## Crystals that contain barium: volume per atom and minimum direct gap

For 14 crystals that contain barium, the table gives the volume per atom and minimum direct gap as calculated with PBEsol in Quantum ESPRESSO. We take the mean atomic mass from the formula, not from the calculations.

<table>
<tr><th>crystal</th><th>structure</th><th>volume per atom (Å³)</th><th>mean atomic mass (u)</th><th>minimum direct gap (eV)</th></tr>
<tr><td>BaCaTi2O6</td><td>Fm-3m</td><td>12.010</td><td>36.9</td><td>1.825</td></tr>
<tr><td>BaMgZrTiO6</td><td>F-43m</td><td>12.918</td><td>39.7</td><td>1.524</td></tr>
<tr><td>Ba2ZnB2O6</td><td>R-3m</td><td>12.337</td><td>41.6</td><td>3.695</td></tr>
<tr><td>BaCaCu4O4</td><td>I-4m2</td><td>14.694</td><td>49.6</td><td>1.592</td></tr>
<tr><td>BaSc2HfO6</td><td>I-42m</td><td>12.637</td><td>50.2</td><td>3.376</td></tr>
<tr><td>Ba2NbGaO6</td><td>P4/mmm</td><td>13.109</td><td>53.3</td><td>1.136</td></tr>
<tr><td>BaZr2SnO6</td><td>Amm2</td><td>14.548</td><td>53.4</td><td>3.398</td></tr>
<tr><td>BaC2</td><td>I4/mmm</td><td>22.349</td><td>53.8</td><td>2.123</td></tr>
<tr><td>Ba3SrNb2O9</td><td>P-3m1</td><td>15.426</td><td>55.3</td><td>3.070</td></tr>
<tr><td>BaZnO2</td><td>P3_121</td><td>16.610</td><td>58.7</td><td>2.408</td></tr>
<tr><td>Ba3Sn2O7</td><td>I4/mmm</td><td>15.381</td><td>63.5</td><td>2.251</td></tr>
<tr><td>Ba3Y2S6</td><td>I4/mmm</td><td>29.397</td><td>71.1</td><td>1.566</td></tr>
<tr><td>Ba5Se4O</td><td>I4/mmm</td><td>32.781</td><td>101.9</td><td>1.388</td></tr>
<tr><td>BaSe</td><td>CsCl type</td><td>30.135</td><td>108.2</td><td>1.262</td></tr>
</table>

In most cases, a larger volume per atom goes together with a higher mean atomic mass. Compare BaC2 with Ba3Sn2O7: BaC2 has the larger volume per atom, 22.349 Å³ against 15.381 Å³, while its mean atomic mass of 53.8 u is lower than the 63.5 u of Ba3Sn2O7. The table places Ba5Se4O at one end of the volume per atom range, with 32.781 Å³, and BaCaTi2O6 at the other, with 12.010 Å³. On average, the volume per atom comes to 15.677 Å³ for the 11 crystals that contain oxygen and to 27.294 Å³ for the rest.